**Calculated shear modulus and elastic constant C33 for crystals of three elements**

For 18 crystals of three elements I computed the shear modulus and elastic constant C33 using LDA as implemented in Quantum ESPRESSO. The values are collected below.

```
crystal,structure,shear modulus (GPa),C33 (GPa)
CsGaF4,I-4m2,12,38
LiBiF4,R-3m,21,46
HfSeS,P3m1,29,47
Al2InSb3,I-4m2,27,77
MgHgS2,R3m,17,91
Al4Sb3As,P3m1,31,125
Y3C2Br,P-3m1,59,157
MgBe2As2,P-3m1,50,168
ZrCdO3,R-3,49,182
GaBP2,P-4m2,87,238
ZrNbO4,P-4m2,87,356
Al5GaN6,P31m,122,387
MgHgO2,R-3m,31,455
V2CO,R-3m,136,469
Hf2TiC3,P-3m1,193,498
ZrHfN2,P-6m2,176,586
Hf2CN,P4/mmm,216,634
Ti2CN,P4/mmm,223,643
```

Where the shear modulus is higher, the elastic constant C33 tends to be higher too, with some exceptions. Y3C2Br does not fit this: its shear modulus is higher than that of MgHgO2 (59 GPa against 31 GPa), yet its elastic constant C33 is lower (157 GPa against 455 GPa). In this set the shear modulus is lowest for CsGaF4 (12 GPa) and highest for Ti2CN (223 GPa). Averaged over the 4 crystals that contain nitrogen, the shear modulus is 184 GPa. For the rest it is 59 GPa.